## Summary of density of states near the Fermi level, mean nearest-neighbour distance and layer spacing for sheets that contain aluminium

Listed here are 7 sheets that contain aluminium with their density of states near the Fermi level, mean nearest-neighbour distance and layer spacing, all calculated at the PBE+D3(BJ) level using GPAW.

| crystal | form | DOS within 0.2 eV of the Fermi level (states/eV per atom) | mean nearest-neighbour distance (Å) | layer spacing (Å) |
|---|---|---|---|---|
| VAlTe4 | 2 layers | 0.584 | 2.72 | 6.60 |
| VAlTe2Se2 | 2 layers | 0.480 | 2.55 | 6.34 |
| AlCuAsI | 2 layers | 0.357 | 2.50 | 6.97 |
| Al2GePbI2 | 2 layers | 0.340 | 2.83 | 12.02 |
| Al2CuS4 | turned 180°, S over S | 0.300 | 2.26 | 12.49 |
| Al2GeI2 | turned 180°, I over Al | 0.213 | 2.74 | 9.97 |
| ZnAl2S4 | turned 180°, S over S | 0.136 | 2.28 | 12.44 |

On the whole, the density of states near the Fermi level is lower where the layer spacing is larger. One exception is VAlTe4, whose layer spacing of 6.60 Å is larger than the 6.34 Å of VAlTe2Se2, whilst its density of states near the Fermi level, 0.584 states/eV per atom, is higher than 0.480 states/eV per atom. The highest density of states near the Fermi level belongs to VAlTe4 (0.584 states/eV per atom), the lowest density of states near the Fermi level to ZnAl2S4 (0.136 states/eV per atom).